We calculate the band gaps of 9 crystals that contain aluminium with HSE06@PBE, running GPAW, and collect the results in this table. All structures use geometries that LDA relaxed beforehand. Unlike the other columns, the mean atomic mass follows from the formula rather than from the calculations.

```
crystal,structure,band gap (eV),mean atomic mass (u)
Al3GaSbAs3,Cm,1.5,62
NaAlO2,R-3m,7.1,20
LaYAl2O6,R32,6.7,38
LaLuAl2O6,I-42m,5.6,46
Al2SbAs,Pmn2_1,1.4,63
YAlGa2As4,Pm,1.2,69
NbAlO4,Cmmm,3.4,31
Ga3AlN4,Cm,4.0,37
LuAlO3,R32,6.4,50
```

In most cases, a crystal whose mean atomic mass is higher has a smaller band gap. The tendency does not hold for LuAlO3 and NbAlO4. Although LuAlO3 has a higher mean atomic mass (50 u, against 31 u for NbAlO4), its band gap of 6.4 eV is larger than the 3.4 eV of NbAlO4. Averaged over the 3 crystals that contain arsenic, the band gap comes to 1.4 eV. The other crystals give a mean of 5.5 eV. The table's largest band gap belongs to NaAlO2 (7.1 eV), its smallest to YAlGa2As4 (1.2 eV).